Below you'll find 9 crystals of space group Fm-3m with their density of states near the Fermi level, Debye temperature and volume per atom. These are calculated values. The method was PBE, run in VASP 6.6.1.

```
crystal    DOS within 0.2 eV of the Fermi level (states/eV per atom)  elastic Debye temperature (K)  volume per atom (Å³)
Mn3Al                                                            1.3                            522                  11.6
Ba2ZrNbO6                                                        0.2                            502                  14.5
Ba2NbRuO6                                                        0.3                            489                  13.5
BaNb2PbO6                                                        0.3                            398                  13.8
ZrZn3                                                            0.3                            264                  16.5
K2WCl6                                                           1.2                            151                  27.7
Cs2TaCl6                                                         1.0                            113                  33.3
Tl2WCl6                                                          1.2                            111                  28.2
Cs2WCl6                                                          1.5                            111                  32.6
```

4 crystals in the table contain chlorine. Their mean Debye temperature is 122 K, against 435 K for the others. Debye temperature and volume per atom mostly move in opposite directions. Where the Debye temperature is higher, the volume per atom is usually smaller. Cs2TaCl6 is one case that doesn't fit. Its Debye temperature of 113 K is higher than the 111 K of Tl2WCl6. Its volume per atom of 33.3 Å³ is larger than the 28.2 Å³ of Tl2WCl6.